Table of gap between filled and empty levels and change in volume per atom for point defects in crystals that contain oxygen

The following table gives gap between filled and empty levels and change in volume per atom for 7 point defects in crystals that contain oxygen. Each value is a calculated one. The method is PBEsol, and the program is the unnamed code.

```
crystal,crystal structure,defect,gap between filled and empty levels (eV),change in volume (%)
ScVO4,I4_1/a,25% Pb,0.000,4.74
LiTaO3,R3c,"Cu-doped, cell of 70 atoms",1.717,0.34
WO3,P6/mmm,16.7% Hf,0.000,3.90
Li2TaNbO6,R3,"Sn-doped, cell of 40 atoms",0.000,0.66
Ag2O3,Fdd2,8.33% In,0.425,0.56
La2Zn2SbAsO2,P4mm,12.5% Ga,0.000,0.53
LiO,P6_3/mmc,"Co-doped, cell of 72 atoms",0.590,-0.05
```

The change in volume per atom tends to fall as the gap between filled and empty levels rises. When the gap between filled and empty levels is larger, the change in volume per atom is mostly smaller. Cu-doped LiTaO3 and Co-doped LiO go against this trend. Cu-doped LiTaO3 has the larger gap between filled and empty levels of the two, 1.717 eV against 0.590 eV. Yet its change in volume per atom is larger: 0.34 % against −0.05 %. The smallest change in volume per atom belongs to Co-doped LiO (−0.05 %). The largest belongs to ScVO4 with 25% Pb (4.74 %). We can split the table in two. The 3 crystals that contain lithium average 0.32 % in change in volume per atom. The others average 2.43 %.